### Table of electron affinity, band gap and ionisation energy for films that contain sulfur

Listed below are 7 films that contain sulfur and their electron affinity, band gap and ionisation energy, each computed in SIESTA with vdW-DF-cx. The geometries were taken from an earlier relaxation with PBE.

```
crystal            crystal structure                    film  electron affinity (eV)  band gap (eV)  ionisation energy (eV)
Zr5S2O8(001)                       –  14 Å, S at the surface                   4.580           2.05                   6.633
CdHgSeS(11-20)                  P3m1                   6.5 Å                   4.200           1.66                   5.859
AgPS3(110)                      C2/m                  11.3 Å                   4.067           1.53                   5.595
Cd5Se2S3(010)                     Cm                   6.4 Å                   3.950           1.78                   5.731
ZnBe3Te2S2(11-20)                R3m                   9.6 Å                   3.671           1.83                   5.500
Mg4ZnS5(100)                    C2/m                  10.6 Å                   3.534           1.28                   4.809
Zn2CdHgS4(11-20)                P3m1                   4.0 Å                   3.420           2.50                   5.925
```

Of the crystals listed, Zn2CdHgS4(11-20) has the largest band gap, 2.50 eV, and Mg4ZnS5(100) has the smallest band gap, 1.28 eV. A broad positive relation between ionisation energy and band gap is observed: a higher ionisation energy mostly goes with a larger band gap. This does not hold for CdHgSeS(11-20) compared with ZnBe3Te2S2(11-20). With a higher ionisation energy, 5.859 eV versus 5.500 eV, CdHgSeS(11-20) nonetheless has a smaller band gap, 1.66 eV versus 1.83 eV. CdHgSeS(11-20) and Zn2CdHgS4(11-20) have nearly the same ionisation energy (5.859 eV and 5.925 eV) but clearly different band gaps (1.66 eV and 2.50 eV).